## Maximum atomic spin moment and band gap on the k-point mesh of crystals that contain manganese

For 19 crystals that contain manganese, the maximum atomic spin moment and band gap on the k-point mesh given below were obtained from r2SCAN calculations performed with VASP. Structural relaxation had been carried out beforehand using PBE+U. A gap below 0.1 eV counts as zero. These results do not imply that all of the crystals can be prepared. Calculations of this kind are silent on that question, and some of the structures are hypothetical.

| crystal | structure | max. spin moment of an atom (μB) | gap on the k-point mesh (eV) |
|---|---|---|---|
| CsRbMn2F10 | Pmc2_1 | 2.80 | 2.5 |
| MnCrSbO6 | P4_2nm | 2.83 | 0.6 |
| Ba3Ti2MnO9 | P6_3/mmc | 2.87 | 1.8 |
| Sr6Mn3SnO14 | Amm2 | 2.87 | 0.0 |
| MnCd2O4 | I4_1/acd | 2.88 | 0.8 |
| Sr2MnInO5 | Ima2 | 3.58 | 1.0 |
| KTiMnO4 | Pmc2_1 | 3.76 | 1.1 |
| Ba2SrMn3O7 | Pmmm | 3.97 | 0.0 |
| Ca4Mn2Fe7O17 | P1 | 4.12 | 0.0 |
| La3Mn2O7 | Cmcm | 4.14 | 0.0 |
| K2MnNiO3 | P2_12_12_1 | 4.42 | 0.8 |
| K3MnCu2F9 | P4/mmm | 4.44 | 0.0 |
| V4MnFeO12 | C2 | 4.44 | 0.4 |
| Mn3ZnCr8O16 | C222 | 4.45 | 2.1 |
| Mn2Zn2Ga2O7 | P6_3/mmc | 4.46 | 0.0 |
| Sr3Ta2MnO9 | P-3m1 | 4.48 | 1.2 |
| Mn2Cu3SbO6 | C2/m | 4.53 | 0.7 |
| Mn3P4O6F6 | I-43m | 4.60 | 1.1 |
| LiMnF3 | P6_322 | 4.62 | 4.0 |

Among the crystals considered, LiMnF3 has the largest maximum atomic spin moment (4.62 μB) and CsRbMn2F10 the smallest (2.80 μB). A comparison of the maximum atomic spin moment with the band gap on the k-point mesh reveals no clear trend for the crystals listed. For Mn3ZnCr8O16 and Mn2Zn2Ga2O7, the maximum atomic spin moment is almost equal (4.45 μB and 4.46 μB), but the band gap on the k-point mesh is 2.1 eV and 0.0 eV, respectively.